Films that contain nickel: density of states near the Fermi level and work function

I ran r2SCAN calculations in the unnamed code for 8 films that contain nickel. The table gives their density of states near the Fermi level and work function. Before these calculations, the structures were relaxed with PBE.

```
crystal        crystal structure                     film  DOS within 0.2 eV of the Fermi level (states/eV per atom)  work function (eV)
Fe5Ni4Pt(110)               Pmmm                    8.4 Å                                                        0.7                4.92
LaZnNiSi(100)               Cmmm                    6.2 Å                                                        0.6                3.75
NiMoSi(110)                    –  10 Å, Mo at the surface                                                        0.8                4.93
Ni2RuSi6(001)               Immm                   11.7 Å                                                        0.4                5.03
Ni2Si(110)          antifluorite                   16.9 Å                                                        0.5                4.89
NiSi(001)                   Pnma                    8.4 Å                                                        0.5                4.59
NiPdSi2(001)              P2_1/m                    5.9 Å                                                        0.5                4.64
NiPtSi2(010)              Pmc2_1                   11.7 Å                                                        0.5                4.73
```

There is no clear link between density of states near the Fermi level and work function among these crystals. For work function, Ni2RuSi6(001) is at the top with 5.03 eV. LaZnNiSi(100) is at the bottom with 3.75 eV.